The table lists the band gaps of 8 crystals that contain tin, calculated with LDA in VASP. These calculations started from structures that had already been relaxed with PBEsol. Unlike the other columns, the mean atomic mass was obtained from the formula alone.

| crystal | structure | band gap (eV) | mean atomic mass (u) |
|---|---|---|---|
| GeSnPb3 | Cm | 0.000 | 163 |
| Cu3AuSn4 | P2/m | 0.000 | 108 |
| Cu3AuSn4 | C2/m | 0.000 | 108 |
| Ge2SnTe3 | Cm | 0.281 | 108 |
| ZrMoSnC | Pmm2 | 0.000 | 79 |
| Ba3Sn2O7 | I4/mmm | 1.843 | 63 |
| Sn3N4 | P31c | 0.300 | 59 |
| Sn3CO8 | C2 | 1.046 | 41 |

As a tendency, the mean atomic mass was lower for crystals with a larger band gap. One exception was Ge2SnTe3: its band gap was larger than that of ZrMoSnC (0.281 eV against 0.000 eV), yet its mean atomic mass was higher (108 u against 79 u).

LDA usually underestimates band gaps compared with measured ones.